Band gap, formation energy and volume per atom of crystals of space group P1

The data set contains 19 crystals of space group P1. For each, the band gap, formation energy and volume per atom were calculated with PBEsol, using VASP.

| crystal | band gap (eV) | formation energy (eV/atom) | volume per atom (Å³) |
|---|---|---|---|
| CdCu2GeS4 | 0.3 | −0.4223 | 19.414 |
| Ga2In4Sb3AsP2 | 0.0 | −0.1419 | 28.109 |
| Zn4SiGe2SnN8 | 1.7 | −0.4116 | 11.538 |
| Mg4Si3GeN8 | 3.7 | −1.1671 | 10.923 |
| AlGa2As2P | 1.2 | −0.3763 | 21.878 |
| La3Y3TaNbO14 | 3.2 | −3.4834 | 13.725 |
| BPO4 | 5.4 | −2.2920 | 10.042 |
| Y2TaNbO8 | 2.7 | −3.2669 | 11.729 |
| Al4Co2CuPt | 0.0 | −0.5658 | 12.788 |
| In10Sb3As6P | 0.0 | −0.1458 | 29.775 |
| MgZnCd2Te3S | 1.1 | −0.5635 | 29.614 |
| Fe4Sb3AsS4 | 0.5 | −0.5116 | 15.492 |
| Ga4SbAs2P | 0.3 | −0.2559 | 23.349 |
| LuYSiGeO7 | 4.3 | −3.0013 | 13.245 |
| Ga2HgS4 | 1.1 | −0.5403 | 21.912 |
| Pd5Pt3Se8 | 0.0 | −0.3110 | 19.456 |
| ScAlGa2O6 | 3.0 | −2.6120 | 10.811 |
| MgZnIn2Si2N6 | 1.8 | −0.7325 | 11.937 |
| Nb2AsP | 0.0 | −0.9215 | 16.335 |

- Within the table, the formation energy is highest for Ga2In4Sb3AsP2, at −0.1419 eV/atom, and lowest for La3Y3TaNbO14, at −3.4834 eV/atom.
- Crystals with a larger band gap tend to have a lower formation energy, although the relation is not strict.
- The tendency does not hold for AlGa2As2P and Nb2AsP. Although the band gap of AlGa2As2P is larger (1.2 eV compared with 0.0 eV), its formation energy, −0.3763 eV/atom, is higher than that of Nb2AsP, −0.9215 eV/atom.
- Zn4SiGe2SnN8 and Al4Co2CuPt also do not follow the tendency. The band gap of Zn4SiGe2SnN8 is 1.7 eV and that of Al4Co2CuPt is 0.0 eV, so Zn4SiGe2SnN8 has the larger band gap. Its formation energy, however, is −0.4116 eV/atom, which is higher than the −0.5658 eV/atom of Al4Co2CuPt.
- Averaged over the 3 crystals that contain yttrium, the formation energy is −3.2505 eV/atom, while the remaining crystals average −0.7482 eV/atom.

As is usual for PBEsol, the calculated band gaps are expected to be smaller than measured band gaps. Calculations of this kind do not show whether all of these crystals can be made. Some of them exist only on paper.